Elastic constant C11, formation energy and longitudinal speed of sound of crystals of three elements

Calculations with PBEsol in the unnamed code gave the elastic constant C11, formation energy and longitudinal speed of sound of 8 crystals of three elements shown in the table.

| crystal | structure | C11 (GPa) | formation energy (eV/atom) | longitudinal speed of sound (km/s) |
|---|---|---|---|---|
| Ti3NbN4 | Pm-3m | 715.6 | -1.73 | 9.6 |
| Nb4CN2 | I-4m2 | 647.0 | -0.97 | 7.8 |
| Ca3MgO4 | P4/mmm | 229.7 | -2.90 | 8.2 |
| In2Ni3Cu | P-6m2 | 217.9 | -0.05 | 4.9 |
| Ca3HgO4 | P4/mmm | 201.5 | -2.36 | 5.9 |
| AgAsN2 | I-42d | 198.3 | 0.52 | 5.5 |
| InAg6Sn | P-6m2 | 137.8 | -0.06 | 3.8 |
| In3Bi2P | P3m1 | 63.9 | 0.04 | 3.1 |

- The largest value of formation energy belongs to AgAsN2 (0.52 eV/atom), the smallest to Ca3MgO4 (-2.90 eV/atom).
- The data show a general tendency for formation energy to fall as longitudinal speed of sound rises.
- AgAsN2 departs from the tendency relative to InAg6Sn: longitudinal speed of sound 5.5 km/s against 3.8 km/s, formation energy 0.52 eV/atom against -0.06 eV/atom. Its formation energy is thus higher although its longitudinal speed of sound is higher.
- For the 3 entries that contain indium, the mean formation energy is -0.02 eV/atom. It is -1.49 eV/atom for all other entries.